Tellurium-doped crystals that contain sulfur and their calculated distance to the site's neighbours and gap between filled and empty levels

For 8 tellurium-doped crystals that contain sulfur we calculated the distance to the site's neighbours and gap between filled and empty levels with PBEsol in VASP, and the table collects the results.

| crystal | crystal structure | defect | mean distance to neighbours (Å) | gap between filled and empty levels (eV) |
|---|---|---|---|---|
| Pb4SeS3 | R-3m | Te-doped, cell of 32 atoms | 3.1305 | 0.16 |
| Sb4AsPS4 | Cm | Te-doped, cell of 30 atoms | 2.9211 | 0.00 |
| CdHgSeS | P3m1 | Te-doped, cell of 36 atoms | 2.7706 | 0.00 |
| Ag3SBr | R3 | Te-doped, cell of 35 atoms | 2.7420 | 0.52 |
| MgCdS2 | P3m1 | Te-doped, cell of 36 atoms | 2.7315 | 1.81 |
| ZnCdSeS | P3m1 | Te-doped, cell of 36 atoms | 2.6661 | 0.64 |
| MgZn2S3 | P3m1 | Te-doped, cell of 48 atoms | 2.6080 | 1.72 |
| B6SeC3S2 | – | Te-doped, sheet, cell of 36 atoms | 2.2502 | 0.72 |

If you scan the distance to the site's neighbours column, the top value belongs to Te-doped Pb4SeS3 with 3.1305 Å and the bottom value to Te-doped B6SeC3S2 with 2.2502 Å. If you sort by gap between filled and empty levels, the distance to the site's neighbours tends to drop as you go along. It is a tendency, not a strict rule. Te-doped MgCdS2 and Te-doped B6SeC3S2 go against the trend. Te-doped MgCdS2 has the larger gap between filled and empty levels of the two (1.81 eV versus 0.72 eV), but its distance to the site's neighbours of 2.7315 Å is larger than the 2.2502 Å we get for Te-doped B6SeC3S2.